Crystals that contain gallium: volume per atom, minimum optical phonon frequency and maximum zone-centre phonon frequency without LO shift

I ran SevenNet-l3i5 calculations in SevenNet 0.13.0 on 17 crystals that contain gallium, and the table below collects their volume per atom, minimum optical phonon frequency and maximum zone-centre phonon frequency without LO shift. The mean atomic mass is not a calculated result. It follows directly from the formula.

| crystal | mean atomic mass (u) | volume per atom (Å³) | min. optical phonon at Γ (cm⁻¹) | max. phonon at Γ, no LO shift (cm⁻¹) |
|---|---|---|---|---|
| AlGaO3 (R3c) | 28.94 | 9.4 | 171.99 | 684 |
| ScAlGaN3 (Imm2) | 30.61 | 10.0 | 103.16 | 627 |
| Zn6Al3GaO12 (Cm) | 33.41 | 11.1 | 60.82 | 735 |
| Mn3Ga (Pm-3n) | 58.63 | 11.7 | 105.00 | 327 |
| Lu2AlGaO6 (Cm) | 54.26 | 12.0 | 77.98 | 763 |
| MnGaInO4 (R3m) | 43.35 | 12.6 | 80.35 | 573 |
| AlGa2SbN4 (P-42m) | 43.03 | 13.0 | 125.96 | 607 |
| YSc2Ga2N5 (I-4m2) | 38.83 | 14.2 | 88.29 | 664 |
| Ti2GaSi (Pmc2_1) | 48.39 | 15.9 | 116.38 | 385 |
| CaGaC (P4/nmm) | 40.60 | 18.1 | 77.11 | 696 |
| GaCuS2 (P6_3/mmc) | 49.35 | 19.9 | 16.30 | 431 |
| GaAlAs2 (R3m) | 61.64 | 23.7 | 69.54 | 332 |
| Al2Ga2InAs5 (Imm2) | 68.28 | 24.9 | 57.08 | 342 |
| GaIn2As2P (P3m1) | 80.03 | 26.6 | 52.91 | 329 |
| GaInSb2 (R-3m) | 107.02 | 26.8 | 31.58 | 101 |
| GaInTe2 (P4/mmm) | 109.94 | 29.1 | 31.14 | 118 |
| GaSb (wurtzite) | 95.74 | 29.8 | 42.74 | 176 |

- On the whole, a higher mean atomic mass mostly comes with a lower maximum zone-centre phonon frequency without LO shift here.
- I note an exception in Lu2AlGaO6 and ScAlGaN3. The mean atomic mass is 54.26 u for Lu2AlGaO6 and 30.61 u for ScAlGaN3, and the maximum zone-centre phonon frequency without LO shift is 763 cm⁻¹ and 627 cm⁻¹, so the maximum zone-centre phonon frequency without LO shift of Lu2AlGaO6 is higher.
- The 4 crystals that contain oxygen have a mean maximum zone-centre phonon frequency without LO shift of 689 cm⁻¹. The others average 395 cm⁻¹.